## Computed density and mean nearest-neighbour distance across crystals that contain nitrogen

Below you'll find density and mean nearest-neighbour distance of 8 crystals that contain nitrogen, as calculated with PBE in Quantum ESPRESSO 7.5. Mean atomic masses are taken from the formulas rather than calculated.

| crystal | structure | mean atomic mass (u) | density (g/cm³) | mean nearest-neighbour distance (Å) |
|---|---|---|---|---|
| TaW2N3 | P-62c | 98.44 | 15.5 | 2.212 |
| ZrHf2Nb2N5 | Imm2 | 70.41 | 10.2 | 2.228 |
| TaNbN2 | P3m1 | 75.47 | 9.5 | 1.983 |
| Zr3HfC3N | Immm | 62.78 | 8.2 | 2.327 |
| NbCr2MoN2 | P4mm | 53.48 | 8.1 | 2.045 |
| YGa2N3 | P-3m1 | 45.06 | 6.6 | 2.226 |
| Sc3In2N5 | I4/mmm | 43.45 | 6.0 | 2.249 |
| Sc2AlInN4 | I-4m2 | 35.97 | 5.3 | 2.145 |

For these crystals, knowing the mean atomic mass tells you little about the mean nearest-neighbour distance. For TaNbN2 the mean nearest-neighbour distance is 1.983 Å, the smallest in the set, whereas Zr3HfC3N reaches 2.327 Å, the largest.